## Table of band gaps across crystals of space group Pmm2 that contain oxygen

For 11 crystals of space group Pmm2 that contain oxygen we calculated the band gaps with WC, using SIESTA. The results are collected in the table below. Structural relaxation was done separately, with PBE, ahead of the calculations reported here. Do not count the mean atomic mass among the computed results. It is fixed by the formula.

```
crystal,mean atomic mass (u),band gap (eV)
Na2TaNbO6,41.6,1.79
GeSn3O8,46.4,0.20
Zr2HfNbO8,48.5,0.00
Zr3TiO8,37.5,2.62
Zr3NbO8,41.2,0.00
Zr3HfO8,48.3,4.03
ScNbPb2O6,64.8,2.28
AuSn2SbO6,65.2,0.26
Ca2NbSnO6,38.8,0.00
Zr3SiO8,35.8,2.61
ZrHf3O8,62.9,4.30
```

Compare Na2TaNbO6 (mean atomic mass 41.6 u) with Zr3NbO8 (mean atomic mass 41.2 u). The mean atomic mass is nearly the same, yet the band gap is 1.79 eV in one case and 0.00 eV in the other. Knowing the mean atomic mass of a crystal in this set does not tell you much about its band gap.